We calculated the density of states near the Fermi level, density and formation energy of 6 crystals that contain vanadium with MS-PBEl in VASP 6.6.1. The table reports the results. The mean atomic mass is not a result of the calculations. It follows directly from the formula.

| crystal | mean atomic mass (u) | DOS within 0.2 eV of the Fermi level (states/eV per atom) | density (g/cm³) | formation energy (eV/atom) |
|---|---|---|---|---|
| Ta2VN3 (R32) | 75.8 | 0.05 | 12.442 | -1.0510 |
| Ta2VCN2 (Pm) | 75.5 | 0.27 | 11.487 | -0.6730 |
| V2Si3Ge (Amm2) | 43.1 | 0.41 | 5.460 | -0.2980 |
| NbVN2 (P3m1) | 43.0 | 0.43 | 5.995 | -0.6755 |
| VW2N3 (R32) | 76.8 | 0.51 | 13.146 | -0.3756 |
| V3Ga2WC2 (P3m1) | 62.5 | 0.56 | 8.501 | -0.4085 |

Of all crystals in the table, VW2N3 has the highest density, at 13.146 g/cm³. The lowest density belongs to V2Si3Ge, at 5.460 g/cm³. The mean atomic mass and the density mostly rise together in this table. V2Si3Ge and NbVN2 form an exception. The mean atomic mass of V2Si3Ge (43.1 u) is higher than that of NbVN2 (43.0 u). Even so, the density of V2Si3Ge (5.460 g/cm³) is lower than that of NbVN2 (5.995 g/cm³). Density is mean atomic mass over volume per atom. The atoms of V2Si3Ge are heavier than those of NbVN2. The volume per atom of V2Si3Ge, at 13.12 Å³, exceeds that of NbVN2, at 11.90 Å³, by a greater factor. Hence V2Si3Ge is the less dense of the two.